Isotopically pure lattice thermal conductivity at 300 K, elastic constant C44 and bulk modulus of crystals that contain gallium

Here we look at 7 crystals that contain gallium. Their isotopically pure lattice thermal conductivity at 300 K, elastic constant C44 and bulk modulus, given in the table, come from calculations with PET-OMat-S carried out in UPET.

| crystal | structure | lattice thermal conductivity at 300 K, single isotopes (W/(m K)) | C44 (GPa) | bulk modulus (GPa) |
|---|---|---|---|---|
| Ga7InSb8 | F-43m | 14.3 | 33.8 | 39.8 |
| GaAlN2 | R-3m | 13.5 | 127.1 | 213.7 |
| ScAlGa2N4 | P-42m | 56.7 | 100.2 | 159.7 |
| YGaN2 | P-4m2 | 23.0 | 24.6 | 119.5 |
| AlGaIn2O6 | P-6m2 | 16.1 | 97.1 | 173.7 |
| AlGaBAs3 | P3m1 | 20.4 | 41.1 | 75.4 |
| AlGaBi2 | I-42d | 12.7 | 27.0 | 35.3 |

If we order the crystals by bulk modulus, the elastic constant C44 mostly increases along the list, so a higher bulk modulus tends to come with a higher elastic constant C44. A case that runs against it is YGaN2, whose bulk modulus of 119.5 GPa exceeds the 39.8 GPa of Ga7InSb8, while its elastic constant C44 of 24.6 GPa is lower than the value for Ga7InSb8, 33.8 GPa.